### Calculated bulk modulus, formation energy and longitudinal speed of sound for crystals of space group Imm2

We calculated the bulk modulus, formation energy and longitudinal speed of sound of 10 crystals of space group Imm2. The method was PET-MAD-S 1.6. The program was UPET. The results are collected in the table below.

| crystal | bulk modulus (GPa) | formation energy (eV/atom) | longitudinal speed of sound (km/s) |
|---|---|---|---|
| GaIn2BiSb2 | 40.45 | -0.1627 | 3.383 |
| AlGa6InSb6As2 | 49.92 | -0.2435 | 4.062 |
| Ga4InSb3P2 | 55.86 | -0.2762 | 4.387 |
| In3AsPN | 78.71 | -0.1513 | 4.664 |
| AlCu2Ag | 119.78 | -0.0744 | 4.727 |
| Al5Sb4P | 54.95 | -0.3207 | 4.935 |
| Ga3As2P | 66.94 | -0.4644 | 5.021 |
| Cu2SiSeS2 | 75.94 | -0.5092 | 5.169 |
| Zr3HfNbC3N2 | 233.68 | -1.3818 | 7.340 |
| HfTi2CN2 | 244.36 | -1.7026 | 7.451 |

- Which crystal has the highest longitudinal speed of sound? The answer is HfTi2CN2, with 7.451 km/s. The lowest longitudinal speed of sound is found for GaIn2BiSb2, with 3.383 km/s.
- Now compare the formation energy with the longitudinal speed of sound. Crystals with a higher formation energy mostly have a lower longitudinal speed of sound. This is a tendency, not a strict rule.
- Here is one exception. The formation energy of AlCu2Ag is -0.0744 eV/atom, and that of AlGa6InSb6As2 is -0.2435 eV/atom. So AlCu2Ag has the higher formation energy. But the longitudinal speed of sound of AlCu2Ag is higher: 4.727 km/s, compared with 4.062 km/s for AlGa6InSb6As2.
- Let us compare averages. The 3 crystals that contain nitrogen have a mean longitudinal speed of sound of 6.485 km/s. The rest have a mean longitudinal speed of sound of 4.526 km/s.